# Maximum shift of a host atom and gap between filled and empty levels for point defects in crystals that contain selenium: calculated values

For 10 point defects in crystals that contain selenium, we calculated maximum shift of a host atom and gap between filled and empty levels with PBE as implemented in GPAW 26.7.0, and the results are collected below.

```
crystal	crystal structure	defect	max. shift of a host atom (Å)	gap between filled and empty levels (eV)
Cd2HgSeS2	P3m1	Se-on-Hg antisite, +1.6% biaxial strain in the (0001) plane, cell of 24 atoms	0.1	0.3
KNaLi2Se2	P4mm	Se vacancy (site 2 of 2), cell of 23 atoms	0.2	0.5
Ge3SnTe3Se	P1	Ge vacancy (site 3 of 3), −1% biaxial strain in the (001) plane, cell of 31 atoms	0.2	0.0
Ge2SnTe2Se	P3m1	Ge vacancy (6-fold site), cell of 23 atoms	0.5	0.0
Cd3SeS2	P3m1	S vacancy (site 4 of 4), cell of 35 atoms	0.8	0.9
GaSe	–	Ga-on-Se antisite, sheet, cell of 36 atoms	0.2	0.0
Pt4SeS7	–	Se-on-S antisite (site 3 of 3), sheet, cell of 36 atoms	0.0	1.6
BiSbTe2Se	–	Te vacancy (next to 3 Sb), sheet, cell of 34 atoms	0.1	0.4
AlGa5Se6	–	Se-on-Ga antisite (site 3 of 3), sheet, cell of 36 atoms	0.7	0.2
Zn2CdSe3	P3m1	Se vacancy (next to 3 Cd and 1 Zn), cell of 23 atoms	0.5	1.2
```

For these crystals, the maximum shift of a host atom does not follow the gap between filled and empty levels in any consistent way. Of all entries, the S vacancy in Cd3SeS2 has the largest maximum shift of a host atom, at 0.8 Å, and the Se-on-S antisite in Pt4SeS7 the smallest, at 0.0 Å.